# Mean nearest-neighbour distance and density of states near the Fermi level for a set of crystals of two elements

Listed: mean nearest-neighbour distance and density of states near the Fermi level of 7 crystals of two elements, computed with optB88-vdW in Quantum ESPRESSO.

```
crystal  structure  mean nearest-neighbour distance (Å)  DOS within 0.2 eV of the Fermi level (states/eV per atom)
WN       rock salt                                2.181                                                        0.7
WN       NiAs type                                2.197                                                        0.4
WSi2        P6/mmm                                2.552                                                        0.4
CuAu3         Cmmm                                2.834                                                        0.3
HgSe     rock salt                                2.898                                                        0.6
AgAu3         Cmmm                                2.928                                                        0.3
MgSc     CsCl type                                3.093                                                        1.3
```

The density of states near the Fermi level and the mean nearest-neighbour distance vary independently of each other in this set, as far as can be seen.